For 10 films that contain oxygen, the surface energy and mean nearest-neighbour distance were calculated with r2SCAN+D3(BJ) using the unnamed plane-wave code, and the results are collected below.

| crystal | crystal structure | film | surface energy (J/m²) | mean nearest-neighbour distance (Å) |
|---|---|---|---|---|
| ZnGeO3(10-11) | R-3 | 16.5 Å | 1.803 | 1.853 |
| Sc6In2O(111) | Fm-3m | 10.3 Å | 1.537 | 2.423 |
| AlCuO2(10-10) | P6_3/mmc | 7.4 Å | 1.417 | 1.843 |
| ScGaCu2O4(11-20) | P-3m1 | 4.6 Å | 1.404 | 1.848 |
| Y2ScAlO6(11-20) | P-6m2 | 7.1 Å | 1.363 | 1.961 |
| ScTaO4(010) | P2/c | 11.3 Å | 1.246 | 1.927 |
| Sr2Cu3O5(100) | Cmmm | 5.8 Å | 1.240 | 1.997 |
| TiRuO4(100) | Cmmm | 6.5 Å | 1.149 | 1.873 |
| ZrSO(100) | P4/nmm | 3.6 Å | 0.653 | 2.262 |
| KClO3(11-20) | R3m | 17.1 Å | 0.267 | 1.756 |

Sc6In2O(111) has the largest mean nearest-neighbour distance in the table, at 2.423 Å, and KClO3(11-20) the smallest, at 1.756 Å. Knowing the surface energy of a crystal in this table tells you little about its mean nearest-neighbour distance.